Listed here are 7 point defects in crystals that contain niobium, each with its outward shift of the neighbours, maximum shift of a host atom, density of states near the Fermi level and defect formation energy as calculated in VASP at the LDA level.

```
crystal     crystal structure                                                      defect  mean outward shift of neighbours (Å)  max. shift of a host atom (Å)  DOS within 0.4 eV of the Fermi level (states/eV per atom)  defect formation energy (eV)
Ti3NbAl2C2               P3m1  Al-on-C antisite (next to 3 Nb and 3 Ti), cell of 32 atoms                                  0.21                          0.292                                                        0.4                          6.18
TaNb2N3                 P-6m2                                Ta vacancy, cell of 23 atoms                                  0.09                          0.111                                                        0.3                          4.22
TaNbN2                  P-6m2                                Ta vacancy, cell of 35 atoms                                  0.11                          0.153                                                        0.2                          3.86
TaNbRu6                P4/mmm        Ru vacancy (next to 4 Nb and 8 Ru), cell of 31 atoms                                 -0.01                          0.037                                                        1.1                          2.54
TiNbCo4                 F-43m                                Co vacancy, cell of 23 atoms                                 -0.05                          0.120                                                        1.4                          2.29
NbAlCo6                P4/mmm                         Al-on-Nb antisite, cell of 32 atoms                                 -0.04                          0.040                                                        1.4                          0.39
Ta3Nb2C5                 C2/m                   C vacancy (site 1 of 3), cell of 29 atoms                                  0.08                          0.089                                                        0.3                          0.38
```

Crystals with a higher density of states near the Fermi level mostly have a smaller outward shift of the neighbours, although the trend is not strict. The Al-on-C antisite in Ti3NbAl2C2 and the Ta vacancy in TaNb2N3 break the pattern: the Al-on-C antisite in Ti3NbAl2C2 has the higher density of states near the Fermi level of the two (0.4 states/eV per atom versus 0.3 states/eV per atom), and still its outward shift of the neighbours (0.21 Å) is larger than that of the Ta vacancy in TaNb2N3 (0.09 Å). The defects are neutral, and their energies refer to atoms exchanged with the pure elements.